### Formation energy, Debye temperature and mean nearest-neighbour distance across crystals of three elements

The table below lists the formation energy, Debye temperature and mean nearest-neighbour distance of 14 crystals of three elements, all calculated with SOGGA in VASP.

| crystal | structure | formation energy (eV/atom) | elastic Debye temperature (K) | mean nearest-neighbour distance (Å) |
|---|---|---|---|---|
| Hg2SeS | Cm | -0.16 | 150.55 | 2.57 |
| GaAgSe2 | I-42d | -0.38 | 202.39 | 2.46 |
| CaCuBi | Pnma | -0.47 | 241.68 | 2.83 |
| CaCuBi | half-Heusler | -0.46 | 252.41 | 2.84 |
| CaCuBi | P6_3mc | -0.48 | 257.26 | 2.81 |
| Lu4SeS3 | Pm-3m | -1.84 | 268.60 | 2.68 |
| Mg3BeSe4 | P-43m | -0.99 | 273.24 | 2.37 |
| Ga6As5N | P31m | -0.26 | 349.51 | 2.23 |
| W2S5O | I4/mmm | -0.30 | 353.10 | 2.16 |
| MgBe3Se4 | P-43m | -0.77 | 359.38 | 2.29 |
| LaScO3 | P-6m2 | -3.22 | 381.20 | 2.21 |
| Y3AlO6 | R3 | -3.37 | 528.04 | 2.03 |
| TeSeO6 | R-3 | -0.63 | 654.24 | 1.83 |
| YAl3O6 | R3 | -3.13 | 754.18 | 1.90 |

There is a rough inverse trend. A larger mean nearest-neighbour distance usually comes with a lower Debye temperature. This does not hold for CaCuBi (half-Heusler) and Hg2SeS, though: the mean nearest-neighbour distance of CaCuBi (half-Heusler) is larger (2.84 Å compared with 2.57 Å), yet its Debye temperature is higher than that of Hg2SeS (252.41 K compared with 150.55 K). A further exception: CaCuBi (P6_3mc) has a larger mean nearest-neighbour distance than GaAgSe2 (2.81 Å and 2.46 Å), and still its Debye temperature of 257.26 K is higher than the 202.39 K of GaAgSe2.